# Computed values for crystals that contain iridium: formation energy and density of states near the Fermi level

The following data cover 14 crystals that contain iridium. Their formation energy and density of states near the Fermi level were calculated with PBEsol, using GPAW. The mean atomic mass requires no calculation, being determined by the formula.

```
crystal             formation energy (eV/atom)  mean atomic mass (u)  DOS within 0.2 eV of the Fermi level (states/eV per atom)
Ir3Mo (Cu3Au type)                      −0.277                168.15                                                       0.79
Au3Pd2Ir (C2/m)                          0.143                166.00                                                       0.94
IrMo (WC type)                          −0.216                144.09                                                       0.76
NiAgIr2 (P4mm)                           0.163                137.75                                                       1.03
CuIr (P-3m1)                             0.098                127.88                                                       0.79
Ni2CuIr3 (P3m1)                          0.120                126.27                                                       1.33
Ga3Ir4Si (Im-3m)                        −0.377                125.77                                                       0.71
Al4Pt3Ir (R3)                           −0.948                110.67                                                       0.45
IrSi (wurtzite)                         −0.023                110.15                                                       0.51
Mn3Ir (P6_3/mmc)                        −0.198                 89.26                                                       1.06
Al4NiIr2Ru (Cmmm)                       −0.809                 81.52                                                       0.31
Al3Ir (C2/m)                            −0.457                 68.29                                                       0.31
Al5CoIr (Cm)                            −0.321                 55.15                                                       0.43
TiAl5Ir (P4/mmm)                        −0.524                 53.57                                                       0.44
```

There is a general tendency for a higher formation energy to be accompanied by a higher density of states near the Fermi level. Compare IrSi with Ir3Mo: the formation energy is −0.023 eV/atom for IrSi and −0.277 eV/atom for Ir3Mo, so higher for IrSi, whereas the density of states near the Fermi level of IrSi, 0.51 states/eV per atom, is lower than that of Ir3Mo, 0.79 states/eV per atom. Averaged over the 5 crystals that contain aluminium, the density of states near the Fermi level is 0.39 states/eV per atom. For the others the mean is 0.88 states/eV per atom.